**Calculated energy above the bulk, density of states near the Fermi level and band gap for a set of sheets that contain titanium**

The table below lists the energy above the bulk, density of states near the Fermi level and band gap of 6 sheets that contain titanium, calculated with r2SCAN+D3(BJ) in the unnamed code.

| crystal | form | energy above the bulk (J/m²) | DOS within 0.2 eV of the Fermi level (states/eV per atom) | band gap (eV) |
|---|---|---|---|---|
| TiClO | 2 layers | 0.31 | 0.5 | 0.00 |
| TiSe2 | 2 layers | 0.40 | 0.2 | 0.00 |
| NaTiWO4 | single layer | 0.66 | 0.4 | 0.00 |
| TiSeS | 5 layers | 0.44 | 0.1 | 0.00 |
| TiNbSe | 2 layers | 0.74 | 0.6 | 0.00 |
| Zr2TiTe6 | single layer | 0.39 | 0.3 | 0.00 |

Across the table, the density of states near the Fermi level does not follow the energy above the bulk in any obvious way. TiNbSe has the highest energy above the bulk in the set, at 0.74 J/m², while the lowest energy above the bulk belongs to TiClO, at 0.31 J/m².